### The formation energy, volume per atom and Young's modulus of crystals of three elements

This table covers 10 crystals of three elements. Its columns show the formation energy, volume per atom and Young's modulus. Each value is the result of a calculation with PET-OMAD-S, done in UPET 0.3.1.

```
crystal                formation energy (eV/atom)  volume per atom (Å³)  Young's modulus (GPa)
Cs3KI4 (Pm-3m)                              -1.63                  53.1                   10.6
CdHgS2 (R3m)                                -0.41                  25.0                   43.3
ZrTiSi (Cmcm)                               -0.75                  17.4                  171.1
La4PN3 (Pm-3m)                              -1.05                  20.8                  128.8
Hf4Si3Ge (Cmmm)                             -0.53                  17.5                   92.0
Ga7As5P2 (R3m)                              -0.33                  21.9                   97.0
AlInTe2 (I4/mcm)                            -0.35                  28.9                   40.6
CaLiY6 (P-6m2)                               0.15                  30.6                   38.9
CdAgSb (half-Heusler)                        0.01                  23.4                   20.5
Pt4Si3Ge (Pm)                               -0.68                  15.2                  160.4
```

As a rule, the volume per atom goes down as the Young's modulus goes up. It is a tendency, not a law. The tendency does not hold for AlInTe2 and CdAgSb. With 40.6 GPa against 20.5 GPa, AlInTe2 has the higher Young's modulus, but with 28.9 Å³ against 23.4 Å³, its volume per atom is larger. On average, the Young's modulus is 141.2 GPa for the 3 crystals that contain silicon, and 54.2 GPa for the others.